**Table of defect formation energy and gap between filled and empty levels for point defects in crystals that contain silicon**

The following table gives defect formation energy and gap between filled and empty levels for 10 point defects in crystals that contain silicon, as calculated by SIESTA 5.4.2 at the PBEsol level.

```
crystal,crystal structure,defect,defect formation energy (eV),gap between filled and empty levels (eV)
SiGeSn2O8,P2/m,"Si-on-Ge antisite, cell of 48 atoms",-3.085,1.24
TiSiC2,P3m1,"Ti-on-Si antisite (site 4 of 4), cell of 48 atoms",0.017,0.84
HfSi2N4,R3m,"Si-on-Hf antisite (4-fold site), cell of 28 atoms",1.130,2.06
Si2GeSn,Pmm2,"Sn vacancy (site 1 of 2), cell of 23 atoms",1.605,0.00
RuSi,P2_13,"F interstitial, cell of 33 atoms",1.993,0.00
SnSiO4,Cmmm,"O vacancy (next to 1 Si and 2 Sn), +1.5% biaxial strain in the (001) plane, cell of 23 atoms",3.252,2.10
Si2GeN4,P2_1/m,"Ge interstitial, cell of 29 atoms",4.931,0.47
Sc2TiSiO7,Cm,"O vacancy (site 4 of 5), cell of 32 atoms",6.348,1.06
SiC,P6_3mc,"Si vacancy (site 3 of 3), cell of 47 atoms",7.420,0.43
Mg2SiO4,Pbam,"Mg interstitial, cell of 29 atoms",7.676,1.28
```

Among the crystals listed, defect formation energy is highest for the Mg interstitial in Mg2SiO4 and lowest for the Si-on-Ge antisite in SiGeSn2O8, with 7.676 eV and -3.085 eV respectively. In this table, gap between filled and empty levels does not follow defect formation energy in any clear way. The 3 crystals that contain tin have a mean defect formation energy of 0.591 eV. For the others, the mean is 4.216 eV. All defects are neutral, and defect energies are given relative to the pure elements as the source and sink of atoms.